### Computed band gap and lattice parameter b for crystals of space group Immm

For 11 crystals of space group Immm, the table gives the band gap and lattice parameter b as calculated with PBE+D3(BJ) in SIESTA 5.4.2.

| crystal | band gap (eV) | b (Å) |
|---|---|---|
| Mg3Zn2O5 | 2.75 | 4.249 |
| LiC | 3.00 | 4.812 |
| Mg3Zn2S5 | 1.44 | 5.131 |
| CaMg3H8 | 2.74 | 6.318 |
| Ca2ZnF6 | 5.27 | 5.351 |
| Ca2MgF6 | 6.65 | 5.342 |
| Mg3Zn2Se5 | 0.69 | 5.388 |
| Cs2CdClF3 | 3.70 | 5.110 |
| Ca2BeF6 | 6.10 | 5.202 |
| K3BrCl2 | 4.90 | 6.384 |
| Mg6SiGe2 | 0.39 | 6.332 |

We find no clear connection between the lattice parameter b and the band gap of these crystals. Of all crystals listed, Ca2MgF6 shows the largest band gap, at 6.65 eV, while Mg6SiGe2 shows the smallest, at 0.39 eV. Measured band gaps are usually larger than those that PBE+D3(BJ) gives.